## Crystals that contain selenium: mean nearest-neighbour distance and shear modulus

This table covers 16 crystals that contain selenium. Their mean nearest-neighbour distance and shear modulus were calculated with rVV10 using the unnamed plane-wave code.

| crystal | mean nearest-neighbour distance (Å) | shear modulus (GPa) |
|---|---|---|
| Ga2TeSe (R3m) | 2.551 | 16.7 |
| GePbSe2 (R3m) | 2.745 | 15.3 |
| Ga2Se5 (C2/m) | 2.475 | 14.2 |
| Mo2Te3Se (P3m1) | 2.704 | 27.4 |
| GeSe (NiAs type) | 2.895 | 29.9 |
| GaInSe2 (P6_3mc) | 2.611 | 14.6 |
| NiSe2 (P6_3mc) | 2.427 | 16.6 |
| MoSe3 (Cmcm) | 2.421 | 20.6 |
| Al2Se5 (C2/m) | 2.452 | 13.7 |
| SnSeS (Cm) | 2.677 | 18.5 |
| SnSe2 (CdI2 type) | 2.785 | 16.5 |
| WSnSe2S2 (P3m1) | 2.594 | 23.2 |
| MgSc2Se4 (R-3m) | 2.568 | 8.7 |
| Ge2SeS (P1) | 2.518 | 16.3 |
| W2Te3Se (P-6m2) | 2.722 | 30.2 |
| GePb3Se4 (R-3m) | 2.733 | 13.2 |

Sorting the table by shear modulus does not bring the mean nearest-neighbour distances into any clear order.